**Films with (110) faces: calculated mean nearest-neighbour distance, surface energy and work function**

For 10 films with (110) faces, the mean nearest-neighbour distance, surface energy and work function were determined by calculation. The method was PBEsol and the code was GPAW.

| crystal | crystal structure | film | mean nearest-neighbour distance (Å) | surface energy (J/m²) | work function (eV) |
|---|---|---|---|---|---|
| NaBi(110) | P4/mmm | 7.2 Å | 3.361 | 0.46 | 3.78 |
| LaCeMg2(110) | Heusler | 5.4 Å | 3.167 | 0.82 | 3.46 |
| VAu4(110) | I4/m | 13.6 Å | 2.781 | 1.43 | 5.00 |
| Sc2ZnPt(110) | Heusler | 6.9 Å | 2.755 | 1.41 | 3.74 |
| BaGe2(110) | I4_1/amd | 8.3 Å | 2.745 | 0.62 | 3.18 |
| TiRu(110) | CsCl type | 10.8 Å | 2.589 | 2.83 | 4.59 |
| TiFe2Sn(110) | Heusler | 6.3 Å | 2.529 | 2.23 | 4.51 |
| Al4Co3Ru(110) | P4/mmm | 4.1 Å | 2.448 | 2.55 | 4.80 |
| TiFeSb(110) | half-Heusler | 6.2 Å | 2.437 | 1.75 | 4.22 |
| FeCo2Ge(110) | Heusler | 6.0 Å | 2.402 | 1.96 | 4.86 |

The surface energy and the mean nearest-neighbour distance broadly move in opposite directions: where the former is higher, the latter is usually smaller. TiRu(110) and TiFeSb(110) run counter to this tendency. The surface energy of TiRu(110) (2.83 J/m²) exceeds that of TiFeSb(110) (1.75 J/m²), whereas the mean nearest-neighbour distance of TiRu(110) (2.589 Å) is larger than that of TiFeSb(110) (2.437 Å). A further exception is found for VAu4(110) and BaGe2(110): VAu4(110) has the higher surface energy of the two (1.43 J/m² against 0.62 J/m²), yet its mean nearest-neighbour distance (2.781 Å) is larger than that of BaGe2(110) (2.745 Å). The surface energy is highest for TiRu(110), at 2.83 J/m², and lowest for NaBi(110), at 0.46 J/m².